Crystals of space group C2: formation energy and density

Listed below are the formation energy and density of 11 crystals of space group C2. All values were obtained from MACE-MPA-0+D3(BJ) calculations in MACE 0.3.16.

\begin{tabular}{lrr}
\hline
crystal & formation energy (eV/atom) & density (g/cm³) \\
\hline
Zn2GeP2Cl2 & -0.33 & 3.5 \\
Zr2HfTiS4O4 & -2.31 & 4.9 \\
Sc6TaNbO14 & -3.43 & 4.9 \\
AlGaCu2Se2S2 & -0.65 & 4.7 \\
Si2GeSnO8 & -2.32 & 3.4 \\
Ga2In8As8PN & -0.14 & 5.5 \\
Pb2CO6 & -1.07 & 7.9 \\
Ge3SnO7 & -1.71 & 5.5 \\
MgHfIn6O12 & -2.00 & 6.0 \\
La4SeSO12 & -2.83 & 5.7 \\
Cs2Ag2SiGeO6 & -1.69 & 5.2 \\
\hline
\end{tabular}

In this set of crystals, the density does not follow the formation energy in any clear way. The density ranges from 3.4 g/cm³ for Si2GeSnO8 to 7.9 g/cm³ for Pb2CO6. Synthesizability is not addressed by calculations of this type, and some of these crystals are hypothetical.